Values of mean nearest-neighbour distance and degree of spin polarisation near the Fermi level in crystals that contain nickel

Below are 13 crystals that contain nickel with their mean nearest-neighbour distance and degree of spin polarisation near the Fermi level, each calculated with PBEsol using the unnamed plane-wave code.

```
crystal      structure  mean nearest-neighbour distance (Å)  degree of spin polarisation (%)
Al5CoNi            R3m                               2.5332                             9.32
CrNi3            Fm-3m                               2.4027                            29.53
Co2Ni5Pt        P4/mmm                               2.4615                            76.38
Ti4NiCu5        P4/mmm                               2.5646                             7.60
Mn2NiPd         P4/mmm                               2.5413                            45.50
Fe5Ni2Pd2Pt       P4mm                               2.5511                            52.74
Mn2Ni3Cu3         P4mm                               2.4841                            25.46
FeNiP4            P2/m                               2.2073                            21.57
FeNiAu2         P4/mmm                               2.6754                            74.59
Fe3NiPdPt         Amm2                               2.5562                            47.32
Co3Ni3Sn2         Pmm2                               2.5114                            60.97
Cd2Co3Ni3N2       Pmmm                               2.0421                            35.26
Al2CoNi5        I4/mmm                               2.4895                            60.38
```

At 2.6754 Å, the mean nearest-neighbour distance of FeNiAu2 is the largest in the table. The smallest mean nearest-neighbour distance belongs to Cd2Co3Ni3N2, with 2.0421 Å. Knowing the degree of spin polarisation near the Fermi level of a crystal here says little about its mean nearest-neighbour distance.